**Maximum gap near the Fermi level and defect formation energy of point defects in crystals that contain potassium**

This table summarises the maximum gap near the Fermi level and defect formation energy of 9 point defects in crystals that contain potassium. The values are not measured but were calculated with PBEsol in Quantum ESPRESSO.

```
crystal   crystal structure                                      defect  max. gap near the Fermi level (eV)  defect formation energy (eV)
K2PtC2                P-3m1            O interstitial, cell of 31 atoms                               0.525                          -0.8
CsKHCl                 P4mm                 H vacancy, cell of 31 atoms                               1.981                           0.8
KLaTi2O6             P4/mmm           Li interstitial, cell of 41 atoms                               1.991                           0.6
K6MgO4               P6_3mc          K-on-Mg antisite, cell of 44 atoms                               2.055                           4.7
KH                rock salt            K interstitial, cell of 33 atoms                               3.181                           3.2
KNa4Cl5                Immm  Cl vacancy (site 3 of 3), cell of 29 atoms                               3.781                           4.4
K2BrCl               P4/mmm         Cl-on-Br antisite, cell of 32 atoms                               4.354                          -0.3
CsKCl2                 Cmcm          Cs-on-K antisite, cell of 32 atoms                               4.558                           0.2
K4NaCl5                C2/m           Li interstitial, cell of 31 atoms                               4.937                           1.5
```

The table offers no clear connection between the maximum gap near the Fermi level of a crystal and its defect formation energy. Within this set, the highest defect formation energy belongs to the K-on-Mg antisite in K6MgO4 (4.7 eV), while the lowest defect formation energy is found for the O interstitial in K2PtC2 (-0.8 eV).